I calculated the electron affinity, minimum direct gap and ionisation energy for 8 films with (11-20) faces with r2SCAN, using the unnamed plane-wave code, and put the results in the table below. The structures themselves come from an earlier relaxation with PBEsol, not with the method used here.

\begin{tabular}{lrrrrr}
\hline
crystal & crystal structure & film & electron affinity (eV) & minimum direct gap (eV) & ionisation energy (eV) \\
\hline
SrZn2Sb2(11-20) & P-3m1 & 9.0 Å & 2.92 & 1.1 & 3.924 \\
SiGeSn(11-20) & P3m1 & 6.2 Å, H-capped & 3.23 & 1.7 & 4.831 \\
Pb3TeSeS(11-20) & P3m1 & 4.3 Å & 3.15 & 1.9 & 4.974 \\
Ga4SbAsP2(11-20) & R3m & 8.0 Å & 4.02 & 1.6 & 5.183 \\
MgSnAs2(11-20) & R3m & 6.4 Å & 5.05 & 0.2 & 5.213 \\
AlInSbP(11-20) & R3m & 4.2 Å & 3.59 & 2.0 & 5.578 \\
AlBiO3(11-20) & R3c & 10.7 Å & 3.50 & 2.7 & 6.068 \\
Zn2Cd2TeS3(11-20) & P3m1 & 4.0 Å & 3.17 & 3.1 & 6.240 \\
\hline
\end{tabular}

The highest ionisation energy here belongs to Zn2Cd2TeS3(11-20), at 6.240 eV. The lowest ionisation energy belongs to SrZn2Sb2(11-20), at 3.924 eV. Going up in minimum direct gap, the ionisation energy mostly goes up as well: a larger minimum direct gap tends to come with a higher ionisation energy. SiGeSn(11-20) and MgSnAs2(11-20) go against it. The minimum direct gap of SiGeSn(11-20) is larger than that of MgSnAs2(11-20) (1.7 eV and 0.2 eV), but the ionisation energy of SiGeSn(11-20) is lower: 4.831 eV compared with 5.213 eV.